## Nitrogen interstitials: maximum shift of a host atom and defect formation energy

The table lists maximum shift of a host atom and defect formation energy for 7 nitrogen interstitials, calculated with MACE-MPA-0 in MACE 0.3.16.

```
crystal    crystal structure                            defect  max. shift of a host atom (Å)  defect formation energy (eV)
NbC                rock salt  N interstitial, cell of 55 atoms                           0.43                         3.072
ZrHfTi2N4              I-4m2  N interstitial, cell of 33 atoms                           0.62                         2.441
TaVC2                 P4/mmm  N interstitial, cell of 33 atoms                           0.32                         2.796
Nb3CN2                 P-6m2  N interstitial, cell of 25 atoms                           0.31                         1.994
SiGeSnN4                  Pm  N interstitial, cell of 29 atoms                           2.18                         2.112
Sc3InN4               I4/mmm  N interstitial, cell of 33 atoms                           0.56                         3.238
Sn3N4                  Fd-3m  N interstitial, cell of 29 atoms                           0.69                         2.853
```

The N interstitial in Sc3InN4 has the highest defect formation energy in the table (3.238 eV), and the N interstitial in Nb3CN2 has the lowest defect formation energy (1.994 eV). Here the defect formation energy gives no clear indication of the maximum shift of a host atom.